Films with (11-20) faces: density of states near the Fermi level and mean nearest-neighbour distance from calculation

This table gathers density of states near the Fermi level and mean nearest-neighbour distance for 12 films with (11-20) faces. All of them came from PBEsol calculations run in VASP.

| crystal | crystal structure | film | DOS within 0.2 eV of the Fermi level (states/eV per atom) | mean nearest-neighbour distance (Å) |
|---|---|---|---|---|
| Zr2Al(11-20) | P6_3/mmc | 4.9 Å | 1.61 | 2.8714 |
| Ag(11-20) | R-3m | 7.1 Å | 0.27 | 2.7839 |
| La3Cu4Hg2(11-20) | – | 8 Å, Cu at the surface | 0.99 | 2.7292 |
| AgAu(11-20) | WC type | 5.7 Å | 0.36 | 2.7259 |
| TaInSe2(11-20) | P-6m2 | 5.1 Å | 0.52 | 2.6444 |
| PtTe(11-20) | R-3m | 7.9 Å | 0.51 | 2.5863 |
| Al3Ni(11-20) | R-3m | 7.0 Å | 0.51 | 2.4763 |
| TlAuP2(11-20) | R3m | 8.1 Å | 0.54 | 2.3985 |
| ZnGeAsP(11-20) | R3m | 5.9 Å | 0.29 | 2.3152 |
| Ti2AlC(11-20) | P6_3/mmc | 6.1 Å | 0.73 | 2.1925 |
| CoPtSeO(11-20) | R3m | 9.2 Å | 0.84 | 2.0008 |
| Ru2N(11-20) | R-3m | 4.1 Å | 1.08 | 1.8516 |

- Among these crystals, Zr2Al(11-20) had the highest density of states near the Fermi level, at 1.61 states/eV per atom, and Ag(11-20) the lowest, at 0.27 states/eV per atom.
- The densities of states near the Fermi level did not follow the mean nearest-neighbour distances in any evident way.
- Averaged over the 3 crystals that contain aluminium, the density of states near the Fermi level came to 0.95 states/eV per atom. For the others it was 0.60 states/eV per atom.